Computed mean nearest-neighbour distance and band gap for crystals that contain potassium

Below are 15 crystals that contain potassium with their mean nearest-neighbour distance and band gap. All values were calculated with r2SCAN in the unnamed code.

| crystal | structure | mean nearest-neighbour distance (Å) | band gap (eV) |
|---|---|---|---|
| K4ZrCO6 | Imm2 | 1.947 | 3.797 |
| KBiTe2 | R-3m | 3.262 | 1.411 |
| K3SbS4 | I-43m | 2.661 | 2.661 |
| K2Na2GeSe4 | Fddd | 2.684 | 2.036 |
| K2RuMoO6 | P4/mmm | 2.081 | 0.000 |
| K2HN | R3m | 1.791 | 0.944 |
| KErH2 | P-3m1 | 2.538 | 0.000 |
| K2PdBr4 | P4/mmm | 2.729 | 1.426 |
| K3Bi | Fm-3m | 3.727 | 0.726 |
| KSn2BiO6 | Fm-3m | 2.189 | 1.678 |
| K2PbO3 | Cmcm | 2.263 | 1.658 |
| KYS2 | R-3m | 2.872 | 2.744 |
| K3I2Cl | P-3m1 | 3.373 | 4.456 |
| KLiTaNbO6 | R3 | 1.995 | 3.303 |
| KLuTi2O6 | Amm2 | 1.991 | 2.762 |

There is no obvious link between the band gap and the mean nearest-neighbour distance here.